## Computed Poisson's ratio, mean nearest-neighbour distance, Young's modulus and bulk modulus of selected crystals of space group P6_3/mmc that contain oxygen

For 17 crystals of space group P6_3/mmc that contain oxygen, the Poisson's ratio, mean nearest-neighbour distance, Young's modulus and bulk modulus given here were calculated with PBEsol, using VASP 6.6.1.

```
crystal   Poisson's ratio  mean nearest-neighbour distance (Å)  Young's modulus (GPa)  bulk modulus (GPa)
Pb3BPO3            0.2993                                2.033                   62.7                  52
GaAuO2             0.3494                                2.018                  158.0                 175
K3Mo2IO7           0.3514                                2.138                   22.7                  25
InAgO2             0.3817                                2.090                   87.7                 124
CuScO2             0.3592                                1.890                  125.6                 149
YInCd2O5           0.3810                                2.165                   93.2                 130
NaTaO2             0.2203                                2.188                  278.2                 166
LaLuO3             0.3119                                2.214                  158.0                 140
KMgBO3             0.3185                                1.722                  117.4                 108
MgAgBO3            0.3956                                1.698                   79.8                 127
YCuO2              0.3743                                1.921                   96.1                 127
KNbO2              0.2380                                2.257                  240.4                 153
GaHgO2             0.3556                                2.088                  112.1                 129
BaO                0.3924                                2.592                   40.6                  63
RbMgBO3            0.2900                                1.746                  129.6                 103
CsO                0.4197                                2.283                   12.6                  26
GaBiO3             0.3663                                2.017                  124.9                 156
```

Crystals with a higher Young's modulus mostly also have a higher bulk modulus. For RbMgBO3 (Young's modulus 129.6 GPa, bulk modulus 103 GPa) and YInCd2O5 (Young's modulus 93.2 GPa, bulk modulus 130 GPa), the tendency fails: the higher Young's modulus belongs to RbMgBO3, yet its bulk modulus is lower. At 175 GPa, the bulk modulus of GaAuO2 is the highest listed here. The lowest value, 25 GPa, is that of K3Mo2IO7.